**Density and volume per atom for a set of crystals that contain sulfur**

We report the density and volume per atom of 16 crystals that contain sulfur, calculated at the rSCAN level with VASP 6.6.1. Mean atomic masses follow directly from the chemical formulae and were not computed.

```
crystal,structure,density (g/cm³),mean atomic mass (u),volume per atom (Å³)
Ca3CS,Pm-3m,2.334,33,23.4
Mg4Te2SeS,Pm,3.365,58,28.6
Sc2SO2,I4/mmm,3.649,31,14.0
ZnS,wurtzite,4.139,49,19.5
CdS2,Pa-3,4.590,59,21.3
YS,rock salt,4.784,60,21.0
SnS,rock salt,5.136,75,24.4
GeBiSbS4,I-4m2,5.320,76,23.7
LaS,rock salt,5.590,85,25.4
Sn2TeS,P4/mmm,5.740,99,28.7
Cd2SeS,P4/mmm,6.417,84,21.7
Tl3AsS3,R3m,6.742,112,27.6
HgS,zinc blende,7.387,116,26.1
Hg3SeS2,P3m1,7.549,124,27.3
Pb5SeS4,I4/mmm,7.656,124,27.0
HgPbS2,R-3m,8.268,118,23.7
```

A higher mean atomic mass mostly goes with a higher density, though not in every case. For Hg3SeS2 and HgPbS2, the trend is reversed: 124 u against 118 u in mean atomic mass, but 7.549 g/cm³ against 8.268 g/cm³ in density, so the density of Hg3SeS2 is lower. Although its atoms are heavier, Hg3SeS2 is the less dense of the two. The reason is its larger volume per atom, 27.3 Å³ against 23.7 Å³ for HgPbS2, since density equals mean atomic mass over volume per atom. We find the lowest density for Ca3CS, 2.334 g/cm³, and the highest for HgPbS2, 8.268 g/cm³. A mean density of 7.735 g/cm³ is found for the 3 crystals that contain mercury. The remaining crystals average 5.036 g/cm³.